## Table of densities for crystals of four elements

For 9 crystals of four elements, the densities were calculated with r2SCAN in VASP and are given in the table. Unlike the other columns, the mean atomic mass needs no calculation beyond the formula.

```
crystal             density (g/cm³)  mean atomic mass (u)
HfTiCN (P3m1)                  9.53                    63
Ta3NbAl4O16 (Immm)             6.70                    42
ZnHgTeS (R3m)                  6.51                   106
CsLaTi2O6 (P4/mmm)             6.09                    46
MgZnCd2Te4 (Pm)                5.17                   103
AlGa3Sb3As (Cm)                5.12                    85
Sn4TeSe2S5 (Cm)                4.91                    77
VCu3Se2S2 (Cmm2)               4.68                    58
YScAl2N4 (Cm)                  4.60                    30
```

Of all entries, HfTiCN has the highest density, at 9.53 g/cm³, and YScAl2N4 the lowest, at 4.60 g/cm³. No clear link between mean atomic mass and density appears here.